Calculations with PBE in Quantum ESPRESSO give the minimum direct gap, ionisation energy and electron affinity of 9 films that contain oxygen, collected in the table. The structures used here were obtained from an earlier relaxation with PBEsol.

| crystal | crystal structure | film | minimum direct gap (eV) | ionisation energy (eV) | electron affinity (eV) |
|---|---|---|---|---|---|
| BeO(10-10) | wurtzite | 9.3 Å | 5.71 | 7.034 | 1.383 |
| MgO(11-20) | P6_3/mmc | 7.0 Å | 3.06 | 5.307 | 2.248 |
| ZrHfO4(010) | P2_1/m | 5.2 Å | 3.08 | 5.344 | 2.342 |
| Bi2SO2(100) | I4/mmm | 7.6 Å | 1.83 | 4.912 | 3.215 |
| Nb2O5(010) | Pmmn | 19.3 Å | 1.85 | 5.749 | 4.602 |
| GeO2(101) | – | 7 Å, O at the surface | 2.31 | 7.292 | 4.982 |
| TaNO(001) | P2_1/c | 7.7 Å | 1.92 | 6.898 | 4.986 |
| Zr2SO3(100) | – | 10 Å, S at the surface | 1.69 | 6.577 | 5.175 |
| HfGeO4(100) | Cmmm | 9.8 Å | 0.81 | 7.670 | 6.864 |

At the extremes of minimum direct gap lie BeO(10-10), with 5.71 eV, and HfGeO4(100), with 0.81 eV. In most cases, the electron affinity is smaller where the minimum direct gap is larger. Compared with Bi2SO2(100), GeO2(101) has a larger minimum direct gap, 2.31 eV against 1.83 eV, and nevertheless a larger electron affinity, 4.982 eV against 3.215 eV.